**Calculated surface energy and mean nearest-neighbour distance for films with (010) faces**

The table below lists the surface energy and mean nearest-neighbour distance of 8 films with (010) faces, all calculated with PET-OMAD-S in UPET.

| crystal | crystal structure | film | surface energy (J/m²) | mean nearest-neighbour distance (Å) |
|---|---|---|---|---|
| InSn(010) | C2/m | 11.8 Å | 0.46 | 3.180 |
| Pb2SeS(010) | C2/m | 4.2 Å | 0.26 | 2.746 |
| AlAu(010) | P2_1/m | 8.7 Å | 1.24 | 2.529 |
| Nb2AsP(010) | Pc | 4.8 Å | 1.91 | 2.519 |
| Ga2InAs3(010) | Cmc2_1 | 3.5 Å | 0.48 | 2.445 |
| GaAlAs2(010) | Pmc2_1 | 13.8 Å | 0.69 | 2.433 |
| ZrHfN2(010) | C2/m | 4.8 Å | 2.93 | 2.196 |
| ZrO2(010) | P2_1/c | 10.4 Å | 2.44 | 2.033 |

If you compare two crystals from the table, the one with the higher surface energy usually has the smaller mean nearest-neighbour distance. An example that breaks the trend is AlAu(010), which has a higher surface energy than Ga2InAs3(010) (1.24 J/m² and 0.48 J/m²) but a mean nearest-neighbour distance that is larger (2.529 Å and 2.445 Å). In the mean nearest-neighbour distance column the two ends are InSn(010) and ZrO2(010): InSn(010) has the largest mean nearest-neighbour distance with 3.180 Å, and ZrO2(010) the smallest mean nearest-neighbour distance with 2.033 Å.